For 8 crystals of space group I4/mmm, the mean nearest-neighbour distance, elastic constant C11, Debye temperature and elastic constant C12 were calculated with PET-OMat-S, using UPET. The values are given in the table below.

```
crystal     mean nearest-neighbour distance (Å)  C11 (GPa)  elastic Debye temperature (K)  C12 (GPa)
NiAuSn                                     2.70     132.82                            197      71.06
VCu8                                       2.56     209.69                            328      72.98
Sc2InN3                                    2.24     364.54                            655      66.96
Sc2GaN3                                    2.17     375.24                            750      49.95
Hf2Nb2CrN5                                 2.15     386.00                            477     204.38
Sc2AlN3                                    2.10     410.35                            909      52.24
Ti4CN2                                     2.08     424.59                            764     116.78
HfTi6N7                                    2.11     467.28                            732     204.73
```

As a rule, the crystals with the higher Debye temperature are those with the smaller mean nearest-neighbour distance. Sc2InN3 and Hf2Nb2CrN5 run against this tendency. Although Sc2InN3 has the higher Debye temperature (655 K, compared with 477 K for Hf2Nb2CrN5), its mean nearest-neighbour distance of 2.24 Å is larger than the 2.15 Å of Hf2Nb2CrN5. In this set, the Debye temperature is highest for Sc2AlN3 and lowest for NiAuSn, with values of 909 K and 197 K.